The maximum gap near the Fermi level and substitution energy in this table rest on calculations with PBE in GPAW 26.7.0 and cover 7 point defects in crystals that contain carbon.

```
crystal  crystal structure                                                               defect  max. gap near the Fermi level (eV)  substitution energy (eV)
HfSiC2                P3m1                                           Al-doped, cell of 32 atoms                                1.01                      0.93
NaLiC2                Imm2                                           Mg-doped, cell of 32 atoms                                2.90                      1.19
Si5SnC6                 Cm                                            P-doped, cell of 24 atoms                                1.68                      2.52
CoCO3                 R-3c                                           Ni-doped, cell of 40 atoms                                0.48                     −0.08
ZrSiC2                P3m1                                           Sc-doped, cell of 32 atoms                                0.86                      0.81
Ge3C5                P-43m                                           As-doped, cell of 64 atoms                                1.04                      1.77
SiC                 P6_3mc  P-doped, +1.2% biaxial strain in the (0001) plane, cell of 32 atoms                                1.79                      2.00
```

As a rule, the maximum gap near the Fermi level is larger where the substitution energy is higher, with some exceptions. Compared with Mg-doped NaLiC2, P-doped Si5SnC6 has a higher substitution energy (2.52 eV against 1.19 eV) and still a maximum gap near the Fermi level that is smaller (1.68 eV against 2.90 eV). The table places Mg-doped NaLiC2 at the top in maximum gap near the Fermi level with 2.90 eV and Ni-doped CoCO3 at the bottom with 0.48 eV. The defects are neutral, and their energies refer to atoms exchanged with the pure elements.